# Summary of calculated change in volume per atom, distance to the site's neighbours and maximum atomic spin moment in point defects in crystals that contain oxygen

This table covers 15 point defects in crystals that contain oxygen. The change in volume per atom, distance to the site's neighbours and maximum atomic spin moment shown for each were computed with PBE, and the runs were done in VASP.

| crystal | crystal structure | defect | change in volume (%) | mean distance to neighbours (Å) | max. spin moment of an atom (μB) |
|---|---|---|---|---|---|
| MgZn7O8 | Pm | 14.3% Cu | -0.43 | 2.0015 | 0.581 |
| HfGeO4 | Cmmm | 3.12% N | 0.37 | 2.0481 | 0.486 |
| MgZn4CuO6 | P3m1 | 8.33% Al | -0.34 | 1.8156 | 0.449 |
| Y2O3 | P-3m1 | 16.7% N | 1.42 | 2.5960 | 0.516 |
| GaCuO2 | P6_3/mmc | 25% Zn | 0.91 | 2.0685 | 0.241 |
| MnO | rock salt | Au-doped, cell of 32 atoms | 3.79 | 2.6252 | 4.458 |
| LiVNiO4 | Cmcm | Cd-doped, cell of 28 atoms | 4.57 | 2.2278 | 1.456 |
| HgWTeO6 | P-42_1m | Bi-doped, cell of 36 atoms | 0.00 | 2.3206 | 0.091 |
| MgZn5O6 | P3m1 | Cu-doped, cell of 36 atoms | -0.14 | 2.0115 | 0.562 |
| WO3 | P-42_1m | 8.33% N | 0.77 | 1.9002 | 0.521 |
| CaCu2O2 | I4_1/amd | 12.5% N | -0.08 | 1.8271 | 0.153 |
| ZnWO4 | P2/c | Ta-doped, cell of 24 atoms | 0.45 | 2.0234 | 0.108 |
| BaZrO3 | R-3m | 14.3% Bi, −2% biaxial strain in the (111) plane | 1.32 | 2.1981 | 0.212 |
| CsAlO2 | Fd-3m | Sn-doped, cell of 32 atoms | 3.59 | 2.0630 | 0.229 |
| TaNO | P2_1/c | C-doped, cell of 24 atoms | 0.69 | 2.1549 | 0.231 |

The change in volume per atom spans from -0.43 % for MgZn7O8 with 14.3% Cu to 4.57 % for Cd-doped LiVNiO4. If you sort the crystals by distance to the site's neighbours, the change in volume per atom mostly increases along with it, though a few crystals break the pattern. Compare Bi-doped HgWTeO6 and Sn-doped CsAlO2. The distance to the site's neighbours is larger for Bi-doped HgWTeO6 (2.3206 Å against 2.0630 Å), but the change in volume per atom of Bi-doped HgWTeO6 is smaller (0.00 % against 3.59 %), contrary to the trend. A second exception is HfGeO4 with 3.12% N against WO3 with 8.33% N: HfGeO4 with 3.12% N has the larger distance to the site's neighbours (2.0481 Å against 1.9002 Å), yet its change in volume per atom of 0.37 % is smaller than the 0.77 % of WO3 with 8.33% N. Taking only the 3 crystals that contain magnesium, the mean change in volume per atom is -0.30 %. The remaining crystals average 1.48 %. A similar distance to the site's neighbours does not mean a similar change in volume per atom. For Cd-doped LiVNiO4 and BaZrO3 with 14.3% Bi the distance to the site's neighbours is 2.2278 Å and 2.1981 Å, but the change in volume per atom is 4.57 % and 1.32 %.